# Results for crystals with the bcc structure: lattice parameter a and density of states at the Fermi level

We calculated lattice parameter a and density of states at the Fermi level for 9 crystals with the bcc structure with PBE. CP2K was used for all runs. The results are listed below.

```
crystal  a (Å)  DOS at the Fermi level (states/eV per atom)
Nb       3.319                                         1.55
Ta       3.314                                         1.30
Au       3.300                                         0.30
Ti       3.255                                         2.20
Mo       3.169                                         0.60
Pt       3.166                                         1.03
Ru       3.055                                         2.10
Fe       2.839                                         1.03
Ni       2.799                                         1.44
```

In this table the lattice parameter a and the density of states at the Fermi level show no clear relation.